# Crystals that contain tin: calculated minimum direct gap and density

Calculations with PBEsol in VASP supply the minimum direct gap and density of the 10 crystals that contain tin gathered in the following table.

| crystal | structure | minimum direct gap (eV) | density (g/cm³) |
|---|---|---|---|
| Ge3SnTe4 | Pm | 0.2 | 6.358 |
| Cs4SnPbCl12 | P4/mmm | 1.6 | 3.806 |
| SnPbBi2O6 | R32 | 0.8 | 8.410 |
| NaSnP | P6_3mc | 1.2 | 3.809 |
| SnBN2Cl | I-4m2 | 1.3 | 4.790 |
| BeSnO2 | I-42d | 0.8 | 5.861 |
| Ge3SnO8 | P2 | 1.6 | 6.494 |
| Ba3Ti2SnO9 | Pmm2 | 2.7 | 6.483 |
| Si4GeSn | I-4m2 | 0.2 | 3.725 |
| Cd2GeSn2O8 | C2/m | 0.8 | 6.163 |

Across the table, the density is highest for SnPbBi2O6 (8.410 g/cm³) and lowest for Si4GeSn (3.725 g/cm³). In this table the density and the minimum direct gap show no clear relation. For the 5 crystals that contain oxygen, the density averages 6.682 g/cm³, whereas the other crystals average 4.498 g/cm³. Although Ge3SnTe4 and Ba3Ti2SnO9 are almost alike in density, at 6.358 g/cm³ and 6.483 g/cm³, their minimum direct gaps of 0.2 eV and 2.7 eV are clearly apart.